Calculated density of states near the Fermi level, mean nearest-neighbour distance and density of crystals that contain nickel

The table below lists the density of states near the Fermi level, mean nearest-neighbour distance and density of 10 crystals that contain nickel, as calculated with PW91 in GPAW 26.7.0. The values of mean atomic mass were taken from the formulas and are not outputs of the calculations.

\begin{tabular}{lrrrrr}
\hline
crystal & structure & mean atomic mass (u) & DOS within 0.2 eV of the Fermi level (states/eV per atom) & mean nearest-neighbour distance (Å) & density (g/cm³) \\
\hline
MnNi3 & Cu3Au type & 57.75 & 1.02 & 2.5202 & 8.473 \\
AlNiCu & I4mm & 49.74 & 0.45 & 2.4835 & 6.771 \\
NiPdRuSi6 & P3m1 & 48.30 & 0.28 & 2.4062 & 5.329 \\
HfNi2 & cubic Laves & 98.63 & 0.64 & 2.5905 & 11.819 \\
Ni3Pt & Cu3Au type & 92.79 & 1.61 & 2.5854 & 12.609 \\
NiMo3 & Cu3Au type & 86.64 & 0.86 & 2.7366 & 9.927 \\
TiZn2Ni & Heusler & 59.33 & 0.54 & 2.5995 & 7.286 \\
AlNiPt & I4mm & 93.58 & 0.45 & 2.5032 & 11.675 \\
NiSb & zinc blende & 90.23 & 0.85 & 2.4665 & 6.485 \\
NiSi2 & fluorite & 38.29 & 0.30 & 2.3622 & 4.699 \\
\hline
\end{tabular}

A tendency is apparent: where the density is higher, the density of states near the Fermi level is usually higher as well. The tendency is not followed by AlNiPt and NiSb. Here AlNiPt has the higher density, 11.675 g/cm³ compared with 6.485 g/cm³, while its density of states near the Fermi level of 0.45 states/eV per atom is lower than the value of 0.85 states/eV per atom for NiSb. The density of states near the Fermi level ranges from 0.28 states/eV per atom for NiPdRuSi6 to 1.61 states/eV per atom for Ni3Pt.